**Computed values of density, elastic constant C11 and shear modulus for crystals that contain barium**

For 16 crystals that contain barium, the density, elastic constant C11 and shear modulus were calculated with SevenNet-0, using SevenNet, and the results are collected in the following table.

| crystal | density (g/cm³) | C11 (GPa) | shear modulus (GPa) |
|---|---|---|---|
| Ba2Hf3PbO9 (P4/mmm) | 8.8 | 306.94 | 91 |
| BaNaTa2O6 (P4/mmm) | 7.6 | 290.85 | 87 |
| BaZrO3 (cubic perovskite) | 6.0 | 283.74 | 87 |
| BaHf2PbO6 (P4/mmm) | 9.1 | 305.97 | 87 |
| BaSrTiNbO6 (F-43m) | 5.7 | 270.92 | 80 |
| Ba4Sn3PbO12 (Im-3m) | 7.2 | 229.94 | 75 |
| Ba2TiPbO6 (P4mm) | 6.9 | 212.27 | 62 |
| BaCaNb2O6 (P4/mmm) | 5.5 | 305.59 | 62 |
| BaCaV2O6 (P4/mmm) | 5.1 | 171.27 | 48 |
| BaFe2AsP (I4mm) | 6.2 | 138.45 | 32 |
| BaPbS2 (R-3m) | 5.6 | 75.07 | 21 |
| BaCuO3 (P6_3/mmc) | 5.9 | 143.02 | 20 |
| BaTiO2 (R3m) | 4.9 | 77.06 | 16 |
| BaReF6 (R-3m) | 5.9 | 59.34 | 11 |
| Ba3Na2Sr3 (R3m) | 2.8 | 29.25 | 6 |
| Ba4TlCdSn2 (R-3m) | 5.9 | 30.25 | 5 |

A tendency can be seen in the table: where the elastic constant C11 is higher, the shear modulus is usually higher too. If BaCaNb2O6 is compared with BaSrTiNbO6, the tendency is seen to be reversed. The elastic constant C11 of BaCaNb2O6 (305.59 GPa) is higher than that of BaSrTiNbO6 (270.92 GPa), whereas its shear modulus (62 GPa) is lower than that of BaSrTiNbO6 (80 GPa). At one end of the range lies Ba2Hf3PbO9, whose shear modulus of 91 GPa is the highest in the table. At the other end lies Ba4TlCdSn2, with 5 GPa. The table may be divided into the 11 crystals that contain oxygen and the others. The mean shear modulus is 65 GPa in the first group and 15 GPa in the second.